### Crystals of space group P3m1: elastic constant C11 and Debye temperature

We calculated the elastic constant C11 and Debye temperature of 17 crystals of space group P3m1. The method was PET-OMAD-S, and the program was UPET. Unlike the other columns, the mean atomic mass is not computed. It is fixed by the composition.

```
crystal     C11 (GPa)  mean atomic mass (u)  elastic Debye temperature (K)
MgHgTe2         53.79                 120.0                         139.96
GeSn2Te2Se      71.50                 107.4                         197.56
Zn4Te3Se        84.29                  90.4                         229.64
Ga3BiSbP        85.57                  95.1                         224.81
Si3Sn          120.48                  50.7                         366.98
Zn3Be3Se5S     120.81                  54.2                         350.35
InCuAu2        129.94                 143.1                         165.11
Al2InP3        131.36                  43.6                         394.37
Al2BAs3        134.21                  48.3                         400.70
AlGa3P4        141.15                  45.0                         416.64
Al3In3P2N4     167.25                  45.3                         399.98
Si5C           169.52                  25.4                         620.05
Ga3InAsN3      172.67                  55.1                         377.12
HfMoN          393.19                  96.1                         390.10
Zr3Hf2VN6      445.22                  63.8                         556.30
HfTi2CN2       461.18                  52.4                         674.06
Ta2WMoN4       595.15                  87.2                         603.17
```

There is a tendency for elastic constant C11 and Debye temperature to move in the same direction. Crystals with a higher elastic constant C11 mostly show a higher Debye temperature. Ga3InAsN3 and Al2BAs3 run against this trend. Ga3InAsN3 has the higher elastic constant C11 (172.67 GPa against 134.21 GPa). Yet its Debye temperature is lower, at 377.12 K against 400.70 K. HfMoN and AlGa3P4 likewise depart from the tendency. Of the two, HfMoN has the higher elastic constant C11 (393.19 GPa against 141.15 GPa). Its Debye temperature (390.10 K) is still lower than that of AlGa3P4 (416.64 K). Splitting the table helps here. The 3 crystals that contain tellurium average 189.05 K in Debye temperature, and the rest average 424.27 K.